Table: change in volume per atom and maximum gap near the Fermi level of point defects in crystals that contain phosphorus

Entries: 19 point defects in crystals that contain phosphorus. Columns: change in volume per atom and maximum gap near the Fermi level, as calculated with PBE in the unnamed plane-wave code.

| crystal | crystal structure | defect | change in volume (%) | max. gap near the Fermi level (eV) |
|---|---|---|---|---|
| BaSnP2O8 | C2/m | 25% Si | 1.4 | 3.53 |
| Li2PNO6 | R32 | Zn-doped, cell of 40 atoms | -0.7 | 2.56 |
| SnP2O7 | P-1 | N-doped, cell of 40 atoms | 0.2 | 2.09 |
| InTlP2S7 | C2 | As-doped, cell of 33 atoms | 1.2 | 1.75 |
| Al2AsP | P-4m2 | Te-doped, cell of 32 atoms | 1.9 | 1.40 |
| GaP | zinc blende | 25% Mg | 4.5 | 1.15 |
| Al2GaP3 | Cm | Sn-doped, cell of 24 atoms | 2.4 | 1.12 |
| Ga5InP6 | Cm | As-doped, cell of 24 atoms | 1.0 | 1.00 |
| Ga3AsP2 | Cm | S-doped, cell of 36 atoms | 0.3 | 0.94 |
| AuPS4 | I-4 | Hg-doped, cell of 24 atoms | 3.2 | 0.88 |
| Ga3As2P | I-4m2 | C-doped, cell of 30 atoms | -4.2 | 0.73 |
| Al5Sb2As2P | Cm | Ge-doped, cell of 30 atoms | -1.5 | 0.70 |
| Al4SbAsP2 | Pm | 12.5% Si | 0.5 | 0.67 |
| Ga2AsP | Cm | 12.5% S | 1.3 | 0.61 |
| Al6As3P2N | P31m | Sn-doped, cell of 36 atoms | 1.9 | 0.57 |
| Al2In2As3P | Fmm2 | 10% Hg | -0.2 | 0.56 |
| Al6Sb3AsP2 | Cm | Sn-doped, cell of 48 atoms | 0.8 | 0.45 |
| AlIn2AsP2 | P3m1 | Te-doped, cell of 24 atoms | 2.9 | 0.45 |
| RuP2 | Pnnm | Rh-doped, cell of 24 atoms | 0.2 | 0.22 |

Knowing the maximum gap near the Fermi level of a crystal here says little about its change in volume per atom. The change in volume per atom ranges from -4.2 % for C-doped Ga3As2P to 4.5 % for GaP with 25% Mg.